Point defects in crystals that contain selenium: change in volume per atom and distance to the site's neighbours

PBE+D3(BJ) calculations in VASP supply the change in volume per atom and distance to the site's neighbours for the 17 point defects in crystals that contain selenium of this table.

```
crystal     crystal structure                                                                defect  change in volume (%)  mean distance to neighbours (Å)
Sb2Te2Se                 R-3m                       12.5% P, +2% biaxial strain in the (0001) plane                  -2.4                            2.673
ZrTiSe2S2                P3m1                                                                25% As                  -2.3                            2.639
Ga2In2Se3S               P3m1                                            Pd-doped, cell of 32 atoms                  -2.1                            2.474
WMoSe4                  P-6m2                                             N-doped, cell of 24 atoms                  -1.3                            2.004
HfSe2               CdI2 type                     5.56% N, −0.5% biaxial strain in the (0001) plane                  -1.1                            2.042
Mo4SeS7                  P3m1                                                               3.57% N                  -0.9                            2.008
WSeS                     P3m1                                             P-doped, cell of 36 atoms                  -0.7                            2.435
Sn2SeS3                  P3m1                                             F-doped, cell of 36 atoms                  -0.6                            2.417
Al2SeS                  P-6m2                                            Br-doped, cell of 32 atoms                  -0.4                            2.635
ReW3Se2S6                  Cm                                                               16.7% P                  -0.3                            2.424
GaIn3Se3S                P3m1  Br-doped, −1.5% biaxial strain in the (0001) plane, cell of 32 atoms                   0.1                            2.718
AuSe                     C2/m                                            Cl-doped, cell of 36 atoms                   0.2                            2.504
TiSn2SeS5                P3m1                                            Cl-doped, cell of 36 atoms                   0.6                            2.730
Pt3Te2Se4                P3m1                                            Nb-doped, cell of 36 atoms                   1.7                            2.692
NbWTeSe3                 P3m1                                             I-doped, cell of 24 atoms                   2.0                            2.808
GaInSeS                  P3m1                                                                25% Sb                   2.9                            2.764
TaSe2                P6_3/mmc                                            Bi-doped, cell of 24 atoms                   4.0                            2.817
```

Of the crystals listed, Bi-doped TaSe2 has the largest change in volume per atom, at 4.0 %, and Sb2Te2Se with 12.5% P the smallest, at -2.4 %. Where the change in volume per atom is larger, the distance to the site's neighbours is usually larger as well. F-doped Sn2SeS3 has a larger change in volume per atom than Sb2Te2Se with 12.5% P (-0.6 % against -2.4 %). Its distance to the site's neighbours, at 2.417 Å, is nevertheless smaller than the 2.673 Å of Sb2Te2Se with 12.5% P. ReW3Se2S6 with 16.7% P and ZrTiSe2S2 with 25% As form a further exception: ReW3Se2S6 with 16.7% P has the larger change in volume per atom (-0.3 % against -2.3 %), yet its distance to the site's neighbours is smaller than that of ZrTiSe2S2 with 25% As (2.424 Å against 2.639 Å).